This table holds calculated longitudinal speed of sound, band gap and shear modulus for 8 crystals of three elements. The method was LAK, and the program VASP. Mean atomic masses follow from the formulas alone and are not part of the computed results.

| crystal | longitudinal speed of sound (km/s) | mean atomic mass (u) | band gap (eV) | shear modulus (GPa) |
|---|---|---|---|---|
| BeSeO4 (I-4) | 4.78 | 25 | 5.13 | 29.2 |
| Ca2TeSe (P4/mmm) | 4.77 | 72 | 2.41 | 32.4 |
| Ca3SbAs (Pmm2) | 4.34 | 63 | 1.15 | 16.7 |
| Li2IBr (P4/mmm) | 3.39 | 55 | 5.39 | 14.0 |
| GaAlP2 (P-4m2) | 7.31 | 40 | 2.30 | 59.4 |
| RbAlO2 (Fd-3m) | 6.72 | 36 | 4.27 | 47.9 |
| Na2BrCl (P4/mmm) | 5.96 | 40 | 5.67 | 35.4 |
| CsAlO2 (Fd-3m) | 6.18 | 48 | 5.44 | 55.5 |

Of all entries, GaAlP2 has the highest shear modulus (59.4 GPa) and Li2IBr the lowest (14.0 GPa). A higher longitudinal speed of sound mostly goes together with a higher shear modulus in this table. Compared with Ca2TeSe, BeSeO4 has a higher longitudinal speed of sound, 4.78 km/s against 4.77 km/s. Its shear modulus, however, is lower: 29.2 GPa against 32.4 GPa. Of the crystals listed, 3 contain aluminium. Their mean shear modulus is 54.3 GPa, while that of the others is 25.5 GPa.